**Change in volume per atom and distance to the site's neighbours of iron-doped crystals that contain oxygen**

The change in volume per atom and distance to the site's neighbours given here for 6 iron-doped crystals that contain oxygen are results of SevenNet-l3i5 calculations carried out with SevenNet 0.13.0.

```
crystal    crystal structure                      defect  change in volume (%)  mean distance to neighbours (Å)
MgAl2O4                 Cmcm  Fe-doped, cell of 42 atoms                   0.5                             2.19
CoPtO2                  R-3m  Fe-doped, cell of 28 atoms                   1.7                             1.99
MgZn3O4                I-42m  Fe-doped, cell of 32 atoms                   0.4                             2.03
CaSiSnO5                C2/c  Fe-doped, cell of 32 atoms                  −1.7                             2.03
MgZn2O3                 P3m1  Fe-doped, cell of 36 atoms                   0.3                             2.04
Ba2HfTiO6              Fm-3m  Fe-doped, cell of 40 atoms                  −0.8                             2.10
```

For these crystals, the distance to the site's neighbours shows no clear dependence on the change in volume per atom. Among the crystals listed, the distance to the site's neighbours is largest for Fe-doped MgAl2O4 at 2.19 Å and smallest for Fe-doped CoPtO2 at 1.99 Å.